## Films that contain oxygen and their calculated net spin moment per atom and work function

Calculations with r2SCAN in the unnamed plane-wave code give the net spin moment per atom and work function for the 8 films that contain oxygen in the table below.

```
crystal            crystal structure                     film  net moment per atom (μB)  work function (eV)
Sr2FeO3(001)                    Immm                   12.4 Å                     0.661                1.36
Sr2VO4(001)                   I4/mmm                    6.3 Å                     0.141                1.95
Zr13Ti2O10(10-11)                  –  12 Å, Ti at the surface                     0.082                2.95
Sr2CrO4(001)                  I4/mmm                   18.8 Å                     0.286                2.97
CrAg2O2(10-10)                 P-3m1                   10.1 Å                     0.550                4.56
InMoO4(010)                     Cmmm                    6.8 Å                     0.167                5.13
VO2(101)                      rutile                    7.2 Å                     0.333                5.13
MgCuO3(0001)                     R-3                   18.2 Å                     0.200                7.72
```

Knowing the net spin moment per atom of a crystal in this table tells us little about its work function. Averaged over the 3 crystals that contain strontium, the work function is 2.09 eV, compared with 5.10 eV for the remaining crystals. The work function ranges from 1.36 eV for Sr2FeO3(001) up to 7.72 eV for MgCuO3(0001).